## Crystals with the rock-salt structure: band gaps

For 6 crystals with the rock-salt structure we computed the band gaps with PW91 in GPAW 26.7.0, and the results are collected in the table. We did not relax the structures with the same method. They had been relaxed with PBE before these calculations. The mean atomic mass is included for reference and is simply worked out from the formula of each crystal.

| crystal | mean atomic mass (u) | band gap (eV) |
|---|---|---|
| CdTe | 120.0 | 0.00 |
| MnO | 35.5 | 0.00 |
| HfC | 95.3 | 0.00 |
| PbSe | 143.1 | 0.40 |
| PbS | 119.6 | 0.45 |
| PbTe | 167.4 | 0.79 |

Most crystals with a larger band gap also show a higher mean atomic mass, but this holds as a tendency rather than a rule. The tendency does not hold for PbS and CdTe. The band gap of PbS is larger, 0.45 eV compared with 0.00 eV, but its mean atomic mass, 119.6 u, is lower than that of CdTe, 120.0 u. Along the series PbS 0.45 eV, PbSe 0.40 eV, PbTe 0.79 eV, only one element changes, moving down a group of the periodic table, but the band gap does not change in one direction throughout.